Table of density of states near the Fermi level, mean nearest-neighbour distance, degree of spin polarisation near the Fermi level and density for crystals with the cubic perovskite structure

With r2SCAN+rVV10 in VASP, we calculate the density of states near the Fermi level, mean nearest-neighbour distance, degree of spin polarisation near the Fermi level and density of 6 crystals with the cubic perovskite structure and list them below.

| crystal | DOS within 0.2 eV of the Fermi level (states/eV per atom) | mean nearest-neighbour distance (Å) | degree of spin polarisation (%) | density (g/cm³) |
|---|---|---|---|---|
| FeBiTe3 | 0.8 | 2.793 | 43.0 | 7.8 |
| BaRuO3 | 0.3 | 2.180 | 50.8 | 7.3 |
| LaFeTe3 | 1.2 | 2.830 | 64.0 | 6.7 |
| RuBiO3 | 0.6 | 2.136 | 71.8 | 9.7 |
| KCoF3 | 0.9 | 2.175 | 100.0 | 4.0 |
| VAlO3 | 0.4 | 1.941 | 100.0 | 4.5 |

Where the degree of spin polarisation near the Fermi level is higher, the mean nearest-neighbour distance tends to be smaller. LaFeTe3 and FeBiTe3 break the tendency. The degree of spin polarisation near the Fermi level is higher for LaFeTe3 (64.0 %, against 43.0 %), while the mean nearest-neighbour distance is larger for LaFeTe3 (2.830 Å, against 2.793 Å).